Table of change in volume per atom and distance to the site's neighbours: point defects in crystals that contain titanium

Listed below are 18 point defects in crystals that contain titanium with their change in volume per atom and distance to the site's neighbours. All values were calculated with PET-MAD-S 1.6, using UPET.

```
crystal     crystal structure                                            defect  change in volume (%)  mean distance to neighbours (Å)
Ti3IrSi4                   Pm                                          12.5% Ge                   1.6                           2.6351
Na2Ti2Sb2O             I4/mmm                                            25% Mg                  −3.9                           2.9747
Ti3Se4                 P6_3/m                        Hf-doped, cell of 28 atoms                   1.3                           2.6503
Ti4CN3                   Pmmm                                           16.7% O                   0.3                           2.2173
Ti4Si7Ge                   C2                                          7.14% Al                   1.2                           2.8403
TiAlNiRu                 P4mm                                            25% Sc                   1.7                           2.8118
Ti3Pt                   Pm-3n                        Hf-doped, cell of 32 atoms                   1.0                           2.9646
HfTiSi2                P2_1/m                                          6.25% Al                   0.8                           2.6727
TiNiSn                  I-4m2  25% Nb, +0.75% biaxial strain in the (001) plane                   0.4                           2.5612
Ti5Si3               P6_3/mcm                                          16.7% Ge                   0.7                           2.7393
HfTi3Si8                 Amm2                                          4.17% In                   1.7                           2.8555
HfTi6N7                I4/mmm                                           7.14% S                   5.7                           2.5483
TiCoSi                  P-62m                                          16.7% Ge                   1.1                           2.4867
ZrTiSi2                Pmc2_1                                            25% Hf                  −0.6                           2.7119
ZrHfTiN3                 P3m1                                           8.33% P                   4.8                           2.4342
TiCuSb               P6_3/mmc                        Nb-doped, cell of 36 atoms                   0.2                           2.9567
TiTa2C3                 P-3m1                         N-doped, cell of 24 atoms                  −0.4                           2.2346
TiCd                   P4/nmm                                            25% Pb                   5.5                           3.1386
```

In this set, the distance to the site's neighbours does not follow the change in volume per atom in any clear way. At the top of the range in distance to the site's neighbours stands TiCd with 25% Pb, with 3.1386 Å. At the bottom stands Ti4CN3 with 16.7% O, with 2.2173 Å.